**The minimum direct gap, effective electron mass and density of crystals that contain arsenic, calculated**

This table holds minimum direct gap, effective electron mass and density of 6 crystals that contain arsenic, all worked out by calculation in VASP 6.6.1 with r2SCAN+D3(BJ).

```
crystal	minimum direct gap (eV)	electron mass (mₑ)	density (g/cm³)
RbMg2AsSe (I-4m2)	1.127	0.181	3.04
Al3SbAs2 (P3m1)	0.833	0.214	3.96
As2Se3 (Pnma)	0.968	0.296	5.20
As2Se3 (C2/m)	0.827	0.148	5.36
Ag6AsPS6 (R3)	1.852	0.473	5.46
WAsBr (P6_3mc)	1.169	0.508	9.01
```

At the top of the range in density stands WAsBr, with 9.01 g/cm³. At the bottom stands RbMg2AsSe, with 3.04 g/cm³. Crystals with a higher density mostly have a larger effective electron mass as well.

As2Se3 (C2/m) and Al3SbAs2 are an exception. The density of As2Se3 (C2/m), 5.36 g/cm³, exceeds that of Al3SbAs2, 3.96 g/cm³, yet the effective electron mass of As2Se3 (C2/m) is smaller: 0.148 mₑ against 0.214 mₑ. The density hardly differs between As2Se3 (C2/m) and Ag6AsPS6, 5.36 g/cm³ and 5.46 g/cm³. Their effective electron mass does: 0.148 mₑ and 0.473 mₑ.